### Calculated density, bulk modulus and Young's modulus of crystals that contain calcium

Here we have calculated the density, bulk modulus and Young's modulus for 17 crystals that contain calcium, using rigid-ion Morse as the method and LAMMPS as the program, and collected the results in a table.

```
crystal        structure  density (g/cm³)  bulk modulus (GPa)  Young's modulus (GPa)
Sr2Ca2Al6O13        Fmm2            2.943               87.39                  64.84
Ca3MgO4           P4/mmm            3.384              125.82                 177.46
Ca2MgO3            P-3m1            3.449              130.46                 164.03
SrCa2O3             Immm            3.764               77.31                  67.63
Ca2ZrTiO6           P4mm            4.105              153.71                 209.93
Ca4Ti2SiGeO12     I4/mmm            4.242              196.65                 280.55
SrCaO2            P4/nmm            4.328               91.78                 127.72
SrCaO2              R-3m            4.361               95.18                 131.95
Ca2TiSnO6             R3            4.426              143.06                 176.59
CaZrO3                Cm            4.456              107.32                  98.47
BaCa3Ti4O12        Im-3m            4.528              172.87                 225.00
Sr4CaO5             I4/m            4.789               82.07                 114.06
BaCaZr2O6          Fm-3m            5.250              182.68                 258.21
BaCaZr2O6         P4/mmm            5.259              182.39                 248.34
SrCaSn2O6          Fm-3m            5.797              157.08                 234.31
BaCaSn2O6           Amm2            6.282              140.53                 215.55
Ba7CaSn8O24        Pm-3m            6.973              154.50                 228.31
```

As a rule of thumb for this table, a higher Young's modulus mostly comes with a higher bulk modulus, even if not every pair of crystals follows it. An exception can be found in SrCaO2 (P4/nmm) and CaZrO3. With 127.72 GPa, SrCaO2 (P4/nmm) has a higher Young's modulus than CaZrO3 with 98.47 GPa, yet its bulk modulus (91.78 GPa) is lower than the bulk modulus of CaZrO3 (107.32 GPa).

The mean Young's modulus is 123.42 GPa for the 6 crystals that contain strontium and 207.49 GPa for the crystals that remain. Of all the crystals listed, Ca4Ti2SiGeO12 has the highest Young's modulus (280.55 GPa) and Sr2Ca2Al6O13 the lowest (64.84 GPa).